## Crystals that contain selenium and their effective electron mass, band gap and effective hole mass

Calculations with rSCAN, run in GPAW, provide the effective electron mass, band gap and effective hole mass of the 10 crystals that contain selenium listed below. All calculations start from geometries that had been relaxed with r2SCAN. The mean atomic mass is obtained from the formula, not from the computational results.

```json
[
  {"crystal": "Al2CuAsSe2 (I-4m2)", "electron mass (mₑ)": 0.2, "band gap (eV)": 1.1, "hole mass (mₑ)": 0.440, "mean atomic mass (u)": 58.4},
  {"crystal": "Al2GeSe (I-42d)", "electron mass (mₑ)": 0.3, "band gap (eV)": 1.5, "hole mass (mₑ)": 0.528, "mean atomic mass (u)": 51.4},
  {"crystal": "Al4Cu2AsPSe4 (C222)", "electron mass (mₑ)": 0.3, "band gap (eV)": 1.2, "hole mass (mₑ)": 0.493, "mean atomic mass (u)": 54.7},
  {"crystal": "Zn6TeSe3S2 (Pm)", "electron mass (mₑ)": 0.1, "band gap (eV)": 1.4, "hole mass (mₑ)": 0.341, "mean atomic mass (u)": 68.4},
  {"crystal": "Zn7HgTe7Se (Pm)", "electron mass (mₑ)": 0.1, "band gap (eV)": 1.0, "hole mass (mₑ)": 0.270, "mean atomic mass (u)": 101.9},
  {"crystal": "TaCu3SeS3 (R3m)", "electron mass (mₑ)": 1.2, "band gap (eV)": 2.0, "hole mass (mₑ)": 0.752, "mean atomic mass (u)": 68.3},
  {"crystal": "Ga2CdSe4 (I-4)", "electron mass (mₑ)": 0.2, "band gap (eV)": 1.9, "hole mass (mₑ)": 0.362, "mean atomic mass (u)": 81.1},
  {"crystal": "Cs3AuSe (P6_3/mmc)", "electron mass (mₑ)": 0.6, "band gap (eV)": 2.0, "hole mass (mₑ)": 3.083, "mean atomic mass (u)": 134.9},
  {"crystal": "Mg2ZnCdSe4 (Cm)", "electron mass (mₑ)": 0.2, "band gap (eV)": 2.0, "hole mass (mₑ)": 0.390, "mean atomic mass (u)": 67.8},
  {"crystal": "LiScSe2 (I4_1/amd)", "electron mass (mₑ)": 0.4, "band gap (eV)": 1.2, "hole mass (mₑ)": 0.398, "mean atomic mass (u)": 52.5}
]
```

Splitting the table into the 3 crystals that contain zinc and the remainder gives mean effective electron masses of 0.1 mₑ and 0.5 mₑ, respectively. As a rule, those crystals whose effective hole mass is larger also have an effective electron mass that is larger. Not every crystal fits. Al2GeSe has a larger effective hole mass than LiScSe2 (0.528 mₑ against 0.398 mₑ), but a smaller effective electron mass (0.3 mₑ against 0.4 mₑ).